**Calculated values: change in volume per atom and distance to the site's neighbours of point defects in crystals that contain aluminium**

Calculation setup: PET-OMAD-S, code UPET. The table gives change in volume per atom and distance to the site's neighbours for 20 point defects in crystals that contain aluminium.

```
crystal     crystal structure                      defect  change in volume (%)  mean distance to neighbours (Å)
AlAgO2               P6_3/mmc                       25% S                15.458                            2.311
AlInSbN                   R3m                      25% Se                10.074                            2.389
Al4CuPt3                   R3                    12.5% Sn                 3.869                            2.715
AlGa2Sb2P                P3m1  Pb-doped, cell of 24 atoms                 2.603                            2.842
TiAl6Mo                  C2/m  Sn-doped, cell of 24 atoms                 1.772                            2.857
Ti3NbAl2C2               P3m1  Cl-doped, cell of 32 atoms                 1.751                            2.268
Al2RhRu                P4/mmm                      25% Au                 1.693                            2.654
AlInP2                   P3m1  Sn-doped, cell of 32 atoms                 1.478                            2.547
Al4W                       Cm  Cd-doped, cell of 30 atoms                 1.127                            2.819
NbAlMoC                 P-6m2                    12.5% Cd                 1.008                            2.985
Al4Ga3As7                 R3m  Mg-doped, cell of 42 atoms                 0.938                            2.558
Al2GaAs2P                  Cm  Se-doped, cell of 36 atoms                 0.663                            2.534
Zr5Al2C3                 R-3m                    16.7% Sn                 0.555                            3.184
TiTaAl6                P4/mmm  Nb-doped, cell of 32 atoms                 0.055                            2.818
Al4Sb3P                    Cm                    8.33% Te                 0.031                            2.726
GaAlAs2                    C2                    11.1% Zn                 0.006                            2.437
AlPt3                  P4/mbm                    12.5% Zn                −0.062                            2.708
AlPt2                    Pnma                    6.25% Pd                −0.138                            2.785
TaAl3                  I4/mmm                    6.67% Zn                −0.271                            2.801
Al5GaAs6                 P3m1                       5% Si                −0.395                            2.408
```

There is no discernible trend of change in volume per atom with distance to the site's neighbours among these entries.